Results for crystals of three elements: effective electron mass and volume per atom

For 15 crystals of three elements, the effective electron mass and volume per atom were calculated with PBE using VASP 6.6.1, and the results are given below.

| crystal | structure | electron mass (mₑ) | volume per atom (Å³) |
|---|---|---|---|
| Na3PSe3 | P2_13 | 4.843 | 25.695 |
| AgNbO3 | R-3 | 1.734 | 13.918 |
| ZrHfO4 | P2_1 | 1.520 | 11.848 |
| TaCuO3 | Cmcm | 1.150 | 16.442 |
| NbAsO5 | Pnma | 0.874 | 16.275 |
| Li6BrF5 | P2/m | 0.723 | 11.330 |
| Al2GaF9 | P-3m1 | 0.566 | 12.689 |
| Ca4ZnO5 | I4/mmm | 0.464 | 13.450 |
| BSbO4 | P6_422 | 0.407 | 14.906 |
| Ag4SO | P-43m | 0.370 | 22.204 |
| LuGaO3 | R-3 | 0.332 | 11.785 |
| ScInO3 | Cm | 0.322 | 13.024 |
| Li2PdSe2 | Immm | 0.284 | 21.582 |
| ZnGeN2 | P2_1/c | 0.172 | 12.382 |
| Mg2HgS3 | P6_3mc | 0.171 | 24.324 |

The largest volume per atom in the table belongs to Na3PSe3 (25.695 Å³), the smallest to Li6BrF5 (11.330 Å³). In this table, effective electron mass and volume per atom show no clear relation. Almost the same effective electron mass (0.172 mₑ for ZnGeN2, 0.171 mₑ for Mg2HgS3) goes with a clearly different volume per atom (12.382 Å³ against 24.324 Å³).